We calculated the maximum zone-centre phonon frequency without LO shift, formation energy, minimum optical phonon frequency and longitudinal speed of sound of 10 crystals of space group Pmc2_1 with MACE-MPA-0, using MACE. The results are collected in the table.

```
crystal     max. phonon at Γ, no LO shift (cm⁻¹)  formation energy (eV/atom)  min. optical phonon at Γ (cm⁻¹)  longitudinal speed of sound (km/s)
ScTaGa2Pd2                                   247                      −0.590                             66.8                               4.503
AlGaBi2                                      248                       0.038                             38.0                               3.221
ScTaGa2Pt2                                   255                      −0.763                             59.1                               4.394
ScTaGa2Ni2                                   262                      −0.484                             44.2                               4.736
ZrWSi2                                       375                      −0.372                             39.3                               5.147
CoPtSi2                                      392                      −0.627                             71.5                               5.598
NiIrSi2                                      403                      −0.594                             89.2                               5.395
SrSc2NbO6                                    636                      −3.146                            104.0                               6.808
AlCdNO                                       652                      −1.356                             59.9                               5.916
YNbO4                                        720                      −3.108                             84.0                               5.995
```

On the whole, a higher longitudinal speed of sound goes together with a higher maximum zone-centre phonon frequency without LO shift in this table. One exception is ScTaGa2Pd2. Its longitudinal speed of sound is higher than that of AlGaBi2 (4.503 km/s against 3.221 km/s), and still its maximum zone-centre phonon frequency without LO shift, at 247 cm⁻¹, is lower than that of AlGaBi2, at 248 cm⁻¹. Averaged over the 4 crystals that contain gallium, the longitudinal speed of sound is 4.213 km/s. The remaining crystals give a mean of 5.810 km/s.